## Volume per atom, band gap and density of crystals of space group Pmmm that contain oxygen

For 13 crystals of space group Pmmm that contain oxygen I computed the volume per atom, band gap and density using r2SCAN as implemented in GPAW. The values are collected below.

```
crystal,volume per atom (Å³),band gap (eV),density (g/cm³)
Si3GeO8,8.24,4.80,4.784
Ru3WO8,10.63,0.00,8.006
ZrHfTi6O16,11.01,2.37,5.108
TiNbW2O8,11.11,0.00,7.931
TaRuO4,11.19,0.00,8.556
HfTi2NbO8,11.33,0.00,6.049
GeSn3O8,11.36,1.53,6.783
HfTiO4,11.58,2.28,6.939
TaNbO4,11.73,0.00,7.974
ZrHf2TiO8,12.13,2.59,7.119
SrCaTiSnO6,12.43,3.31,5.213
Ba2LaCu3O7,13.90,0.00,6.581
Ba2LaAu3O7,16.62,0.00,8.580
```

As a rule, a larger band gap goes with a lower density in this table. Compare ZrHf2TiO8 with HfTi2NbO8: the first has the larger band gap (2.59 eV against 0.00 eV) and still the higher density (7.119 g/cm³ against 6.049 g/cm³).

I cannot tell from these calculations whether every one of these crystals can be made. Some are known only on paper.